The maximum shift of a host atom, outward shift of the neighbours and defect formation energy shown below were not measured but calculated, with SevenNet-0 in SevenNet, for 11 point defects in crystals that contain oxygen.

| crystal | crystal structure | defect | max. shift of a host atom (Å) | mean outward shift of neighbours (Å) | defect formation energy (eV) |
|---|---|---|---|---|---|
| Sr2TiNbO6 | Fm-3m | Sr vacancy, cell of 29 atoms | 0.1 | 0.1 | 2.88 |
| MgTa2O6 | Pmn2_1 | Ta vacancy, cell of 35 atoms | 1.0 | 0.2 | 16.49 |
| YTaO4 | P2/c | Y-on-Ta antisite, cell of 24 atoms | 0.3 | 0.2 | 4.10 |
| MgZnO2 | R-3m | O vacancy (next to 6 Zn), cell of 31 atoms | 0.7 | -0.1 | 4.72 |
| Ba2SrTi3O9 | P4mm | Ti vacancy (site 1 of 3), cell of 29 atoms | 0.2 | 0.1 | 14.01 |
| ZrO2 | P2_1/c | O vacancy (4-fold site), cell of 23 atoms | 0.1 | 0.0 | 6.28 |
| TaAsO5 | Pnma | As-on-Ta antisite, cell of 28 atoms | 0.3 | -0.1 | 8.16 |
| SiGeO4 | Cmmm | O vacancy (next to 1 Ge and 2 Si), cell of 23 atoms | 0.8 | -0.2 | 4.59 |
| CeO2 | fluorite | Ce vacancy, cell of 23 atoms | 0.1 | 0.1 | 16.43 |
| SnSiO4 | I4_1/amd | O vacancy, cell of 35 atoms | 0.6 | -0.2 | 5.25 |
| BaSrTi2O6 | P4mm | O vacancy (site 1 of 4), cell of 29 atoms | 0.2 | 0.2 | 4.99 |

Averaged over the 3 crystals that contain titanium, the maximum shift of a host atom is 0.2 Å. For all the other crystals, the average is 0.5 Å. It is worth checking whether the maximum shift of a host atom and the outward shift of the neighbours are related, but in this table there is no clear connection between them.